**Calculated effective electron mass and band gap of crystals of space group R3m**

The table lists the effective electron mass and band gap of 6 crystals of space group R3m, calculated with LDA in Elk. The geometries come from an earlier relaxation with PBE+D3(BJ). The column for mean atomic mass is derived from the formula rather than from the calculations.

\begin{tabular}{lrrr}
\hline
crystal & mean atomic mass (u) & electron mass (mₑ) & band gap (eV) \\
\hline
Mo2TeSe2S & 84.9 & 0.7 & 0.322 \\
MoTeSe & 100.8 & 0.5 & 0.537 \\
Al2SeS & 41.2 & 0.4 & 1.174 \\
Al2TeSe & 65.1 & 0.3 & 0.741 \\
Mg2PI & 51.6 & 0.2 & 0.959 \\
GaInS2 & 62.2 & 0.1 & 0.704 \\
\hline
\end{tabular}

The band gap ranges from 0.322 eV for Mo2TeSe2S to 1.174 eV for Al2SeS. Crystals with a higher mean atomic mass tend to have a smaller band gap. The trend does not hold everywhere. Compared with Mo2TeSe2S, MoTeSe has a higher mean atomic mass (100.8 u against 84.9 u), but its band gap is larger (0.537 eV against 0.322 eV). The 3 crystals that contain tellurium have a mean band gap of 0.533 eV, compared with 0.946 eV for the others.